**Screening of crystals of two elements: transverse speed of sound, maximum zone-centre phonon frequency without LO shift, estimated Vickers hardness and density**

The table below lists the transverse speed of sound, maximum zone-centre phonon frequency without LO shift, estimated Vickers hardness and density of 7 crystals of two elements, calculated with MACE-MPA-0 in MACE.

| crystal | transverse speed of sound (km/s) | max. phonon at Γ, no LO shift (cm⁻¹) | estimated Vickers hardness (GPa) | density (g/cm³) |
|---|---|---|---|---|
| GaN (zinc blende) | 4.05 | 498.41 | 14.8 | 5.95 |
| Ge3N4 (I-43d) | 4.04 | 782.91 | 13.6 | 5.51 |
| GaSb (zinc blende) | 2.18 | 199.43 | 3.8 | 5.33 |
| AlSb (wurtzite) | 2.43 | 277.75 | 3.7 | 4.12 |
| Si2Sn (I-4m2) | 2.77 | 370.84 | 4.5 | 3.87 |
| BP (wurtzite) | 5.88 | 509.68 | 15.4 | 2.94 |
| Si9C (R3m) | 4.36 | 627.00 | 6.8 | 2.37 |

The data suggest a general tendency: where the estimated Vickers hardness is higher, the transverse speed of sound is usually higher too. One departure from the trend concerns GaN and Si9C. With 14.8 GPa against 6.8 GPa, GaN has the higher estimated Vickers hardness, but its transverse speed of sound (4.05 km/s) is lower than that of Si9C (4.36 km/s). BP shows the highest transverse speed of sound in the set, 5.88 km/s, while the lowest transverse speed of sound, 2.18 km/s, is found for GaSb.